Point defects in crystals that contain carbon, distance to the site's neighbours and change in volume per atom

For 16 point defects in crystals that contain carbon I calculated the distance to the site's neighbours and change in volume per atom with GFN1-xTB, using tblite. The results are in the table below.

\begin{tabular}{lrrrr}
\hline
crystal & crystal structure & defect & mean distance to neighbours (Å) & change in volume (\%) \\
\hline
Ti4CN3 & Pm-3m & 12.5\% Nb & 2.1562 & -5.47 \\
Ti4GeC3 & P-43m & As-doped, cell of 32 atoms & 2.4415 & -2.03 \\
LiCdC12 & P6/mmm & Pb-doped, cell of 56 atoms & 3.5875 & -1.05 \\
Ti3WC4 & R-3m & 8.33\% V & 2.1345 & -0.95 \\
Si2GeC3 & P3m1 & P-doped, cell of 24 atoms & 1.9058 & -0.41 \\
Ge3C5 & P-43m & Si-doped, cell of 64 atoms & 1.9195 & -0.32 \\
Si5Ge3SnC3 & P3m1 & 6.67\% Al & 2.0338 & -0.21 \\
Ti2C & R-3m & O-doped, cell of 36 atoms & 2.1440 & -0.10 \\
VC & rock salt & 6.25\% Ti & 2.0952 & 0.13 \\
Ti6CN5 & C2/m & 10\% O & 2.1511 & 0.60 \\
Ti2CN & I4\_1/amd & 12.5\% B & 2.1445 & 0.70 \\
Si4SnC5 & I-4m2 & Bi-doped, cell of 50 atoms & 2.1626 & 0.83 \\
SiC & Cmc2\_1 & P-doped, +2\% biaxial strain in the (11-20) plane, cell of 32 atoms & 2.2241 & 1.76 \\
SiGe3C4 & P-43m & In-doped, cell of 32 atoms & 2.2117 & 1.80 \\
Ti5CN4 & R-3m & 20\% Zr & 2.1427 & 1.85 \\
Ti4C3N & Pm-3m & S-doped, cell of 32 atoms & 2.3308 & 3.36 \\
\hline
\end{tabular}

Knowing the change in volume per atom of a crystal here tells you little about its distance to the site's neighbours. Of all entries, S-doped Ti4C3N has the largest change in volume per atom, at 3.36 %, and Ti4CN3 with 12.5% Nb has the smallest, at -5.47 %.